Here we have 7 crystals of space group I-42m that contain oxygen, and the table gives their density, band gap and volume per atom as we calculate them with LDA in CP2K 2026.2.

| crystal | density (g/cm³) | band gap (eV) | volume per atom (Å³) |
|---|---|---|---|
| LaSn2O6 | 6.29 | 0.000 | 13.85 |
| ZrSn3O8 | 7.16 | 2.009 | 11.12 |
| Zr3SnO8 | 6.57 | 4.047 | 10.96 |
| LaAl2BiO6 | 7.85 | 2.308 | 10.53 |
| Na3VO4 | 2.72 | 3.908 | 14.03 |
| Zn2AlAgO4 | 5.84 | 0.237 | 11.72 |
| LaTi2O6 | 4.95 | 0.000 | 12.32 |

Of all these crystals, LaAl2BiO6 shows the smallest volume per atom at 10.53 Å³, while Na3VO4 reaches 14.03 Å³, the largest volume per atom here. Density and volume per atom tend to pull in opposite directions here: a higher density usually comes with a smaller volume per atom. Not every pair follows it. LaSn2O6 has a density of 6.29 g/cm³ and Zn2AlAgO4 one of 5.84 g/cm³, but the volume per atom of LaSn2O6 is 13.85 Å³, which is larger than the 11.72 Å³ of Zn2AlAgO4. The mean atomic mass settles it: 52.48 u for LaSn2O6 and 41.20 u for Zn2AlAgO4. Density divides that mass by the volume per atom, so even with more room per atom, LaSn2O6 ends up the denser of the two.

Volumes from LDA are usually slightly smaller than the measured ones, so the densities end up slightly high.